Here are the calculated density of states near the Fermi level, density and formation energy of 12 crystals that contain yttrium. Method: r2SCAN, run in the unnamed plane-wave code.

<table>
<tr><th>crystal</th><th>DOS within 0.2 eV of the Fermi level (states/eV per atom)</th><th>density (g/cm³)</th><th>formation energy (eV/atom)</th></tr>
<tr><td>YScSn (I4/mmm)</td><td>1.154</td><td>5.26</td><td>-0.7736</td></tr>
<tr><td>Y6MgAg (P-6m2)</td><td>1.134</td><td>4.76</td><td>0.0048</td></tr>
<tr><td>YCu2 (Imma)</td><td>0.620</td><td>6.78</td><td>-0.2579</td></tr>
<tr><td>YAu (CsCl type)</td><td>0.524</td><td>10.30</td><td>-0.9406</td></tr>
<tr><td>YPd2Si2 (I4/mmm)</td><td>0.454</td><td>7.01</td><td>-0.9900</td></tr>
<tr><td>YZnSn (P6_3/mmc)</td><td>0.436</td><td>6.71</td><td>-0.6119</td></tr>
<tr><td>Y5AuTe4 (I4/m)</td><td>0.326</td><td>6.59</td><td>-1.4697</td></tr>
<tr><td>YIr2Si2 (I4/mmm)</td><td>0.309</td><td>10.73</td><td>-1.1811</td></tr>
<tr><td>Y3TiN4 (Cmmm)</td><td>0.202</td><td>5.84</td><td>-1.8448</td></tr>
<tr><td>YAgSn (P-62m)</td><td>0.137</td><td>7.40</td><td>-0.6616</td></tr>
<tr><td>YBi (rock salt)</td><td>0.114</td><td>7.83</td><td>-1.1449</td></tr>
<tr><td>LaY4P5 (R-3m)</td><td>0.072</td><td>4.51</td><td>-1.8663</td></tr>
</table>

- Where the density of states near the Fermi level is higher, the formation energy is usually higher too.
- The trend fails for YPd2Si2 and YAgSn. YPd2Si2 has the higher density of states near the Fermi level of the two, 0.454 states/eV per atom against 0.137 states/eV per atom. Still, its formation energy is lower, at -0.9900 eV/atom against -0.6616 eV/atom.
- YScSn and YCu2 break the trend too. The density of states near the Fermi level is 1.154 states/eV per atom for YScSn and 0.620 states/eV per atom for YCu2, so it is higher for YScSn. The formation energy is -0.7736 eV/atom for YScSn and -0.2579 eV/atom for YCu2, so YScSn's formation energy is lower.
- The highest formation energy is found for Y6MgAg (0.0048 eV/atom), the lowest formation energy for LaY4P5 (-1.8663 eV/atom).